## The density, volume per atom and density of states near the Fermi level of crystals of space group P3m1

The table summarizes PBE+D3 results from CP2K 2026.2 for the density, volume per atom and density of states near the Fermi level of 13 crystals of space group P3m1. Only the mean atomic mass is not computed here. It is fixed by the formula of each crystal.

| crystal | mean atomic mass (u) | density (g/cm³) | volume per atom (Å³) | DOS within 0.2 eV of the Fermi level (states/eV per atom) |
|---|---|---|---|---|
| Ga2InSbN2 | 67.3 | 6.40 | 17.47 | 0.23 |
| GaInAsN | 68.4 | 5.83 | 19.48 | 0.11 |
| InBAs2 | 68.9 | 5.47 | 20.90 | 0.17 |
| ZnGeAsP | 61.0 | 4.67 | 21.68 | 0.10 |
| Ga3SbAsP | 72.8 | 4.94 | 24.47 | 0.03 |
| Ga2InSbP2 | 73.0 | 4.78 | 25.36 | 0.14 |
| AlInSbP | 73.6 | 4.43 | 27.59 | 0.09 |
| Ge5Sn3 | 89.9 | 5.28 | 28.25 | 0.06 |
| AlInBiP | 95.4 | 5.50 | 28.83 | 0.25 |
| GaInSbAs | 95.3 | 5.34 | 29.65 | 0.12 |
| Ge2SnPb | 117.8 | 6.23 | 31.39 | 0.10 |
| SiSn3 | 96.1 | 4.97 | 32.08 | 0.08 |
| SiPb3 | 162.4 | 7.34 | 36.77 | 0.34 |

Looking down the table, the crystals with a higher mean atomic mass mostly show a larger volume per atom as well. Not every crystal follows this pattern. Compare GaInAsN and ZnGeAsP, whose mean atomic mass values are 68.4 u and 61.0 u, respectively. Although the mean atomic mass of GaInAsN is higher, its volume per atom (19.48 Å³) is smaller than that of ZnGeAsP (21.68 Å³). At one end of the range sits SiPb3, with a volume per atom of 36.77 Å³. At the other end is Ga2InSbN2, with 17.47 Å³. The mean volume per atom is 30.57 Å³ among the 3 crystals that contain tin and 25.22 Å³ among the rest.